### Calculated density and volume per atom of crystals that contain mercury

Using VASP 6.6.1 at the SOGGA level, we obtained the density and volume per atom of 12 crystals that contain mercury, as listed below. The mean atomic mass is not a calculated quantity but follows directly from the chemical formula.

| crystal | structure | mean atomic mass (u) | density (g/cm³) | volume per atom (Å³) |
|---|---|---|---|---|
| HgTe | zinc blende | 164.09 | 8.0 | 34.11 |
| BeHg2PbTe4 | R3m | 140.97 | 7.1 | 33.09 |
| Li2HgPbTe4 | I-42m | 116.51 | 6.0 | 32.11 |
| LiCuHgPbTe4 | I-4 | 123.58 | 6.6 | 31.07 |
| CdCu4HgSn2Te8 | Amm2 | 114.09 | 6.5 | 29.12 |
| Hg2SeS | Cm | 128.05 | 7.9 | 26.87 |
| HgS | wurtzite | 116.33 | 7.7 | 25.19 |
| Cu2HgSnSe4 | I-42m | 95.28 | 6.6 | 23.89 |
| Cu2HgSnSe2S2 | Fmm2 | 83.56 | 6.3 | 22.18 |
| Cu2HgSnS4 | I-42m | 71.83 | 5.8 | 20.59 |
| Zr4Ti4Ag3Hg | I4mm | 90.05 | 8.0 | 18.62 |
| Cu2HgSiO4 | Pmn2_1 | 52.47 | 7.4 | 11.71 |

HgTe shows the largest volume per atom in the set, 34.11 Å³, and Cu2HgSiO4 the smallest, 11.71 Å³. There is a clear tendency for the volume per atom to be larger in crystals whose mean atomic mass is higher. For Hg2SeS and Li2HgPbTe4, the trend does not hold: the mean atomic mass is 128.05 u for Hg2SeS and 116.51 u for Li2HgPbTe4, whereas the volume per atom is 26.87 Å³ and 32.11 Å³, respectively, so the volume per atom of Hg2SeS is smaller. The 5 crystals that contain tellurium have a mean volume per atom of 31.90 Å³, compared with 21.29 Å³ for the rest.